Listed are 9 crystals that contain phosphorus with their formation energy, volume per atom and minimum direct gap, as calculated by r2SCAN in the unnamed code. Mean atomic masses were determined from the formulae and are not outputs of the calculations.

```
crystal     structure  mean atomic mass (u)  formation energy (eV/atom)  volume per atom (Å³)  minimum direct gap (eV)
B6PN5            P31m                  13.8                     -0.8228                 6.827                    4.041
MgZn2P2         P-3m1                  43.4                     -0.4827                17.268                    1.722
Al3B2AsP4         R3m                  30.1                     -0.2862                17.436                    1.006
NaZnP          P4/nmm                  39.8                     -0.5287                18.583                    1.213
AlGa2In2P5         Cm                  55.1                     -0.4918                22.370                    1.837
AlGa2In3P6         C2                  58.1                     -0.4645                22.920                    1.655
Ag3PSe4        Pmn2_1                  83.8                     -0.1608                24.380                    0.978
Na3PSe4         I-43m                  52.0                     -0.9081                24.407                    1.538
Sr3BiP          P-6m2                 100.6                     -0.9437                43.121                    0.494
```

- On the whole, the mean atomic mass is higher where the volume per atom is larger, although the tendency is not strict.
- An exception is seen for Na3PSe4 and AlGa2In3P6: Na3PSe4 has the larger volume per atom of the two (24.407 Å³ against 22.920 Å³), yet its mean atomic mass is lower (52.0 u against 58.1 u).
- The largest volume per atom in the table is found for Sr3BiP (43.121 Å³), the smallest for B6PN5 (6.827 Å³).